# Results for point defects in crystals that contain selenium: change in volume per atom and density of states near the Fermi level

The table lists the change in volume per atom and density of states near the Fermi level of 12 point defects in crystals that contain selenium, calculated with PBE+D3(BJ) in VASP 6.6.1.

```
crystal      crystal structure                      defect  change in volume (%)  DOS within 0.4 eV of the Fermi level (states/eV per atom)
TiSe2                CdI2 type                       25% P                -7.732                                                       0.44
ZrPtTeSe3                 P3m1   S-doped, cell of 24 atoms                -1.821                                                       0.23
HfTiSe2S2                   Pm   N-doped, cell of 24 atoms                -1.786                                                       0.18
Re2SeS3                     Pm   P-doped, cell of 24 atoms                -1.216                                                       0.30
ZrHf2Te2Se4               C2/m                      25% Sb                -0.883                                                       0.37
Pt4Te3Se5                 P3m1  As-doped, cell of 36 atoms                -0.835                                                       0.32
TiMoSeS3                  P3m1  As-doped, cell of 24 atoms                 0.009                                                       0.36
NbMoSe4                  P-3m1                      25% Ta                 0.018                                                       0.38
NbWSe2S2                  P3m1  Cl-doped, cell of 24 atoms                 0.448                                                       0.29
TaNbSe2S2                 P3m1                    5.56% As                 0.922                                                       0.56
Pt3Te2Se4                 P3m1  Nb-doped, cell of 36 atoms                 1.719                                                       0.35
TiSn3Se8                  C2/m                    12.5% Sb                 3.691                                                       0.31
```

The density of states near the Fermi level and the change in volume per atom did not show any consistent trend with respect to each other in this set. With 0.56 states/eV per atom, TaNbSe2S2 with 5.56% As showed the highest density of states near the Fermi level of all entries. At the other end, the density of states near the Fermi level of N-doped HfTiSe2S2 was 0.18 states/eV per atom. The 3 crystals that contain niobium had a mean density of states near the Fermi level of 0.41 states/eV per atom, compared with 0.32 states/eV per atom for the remainder.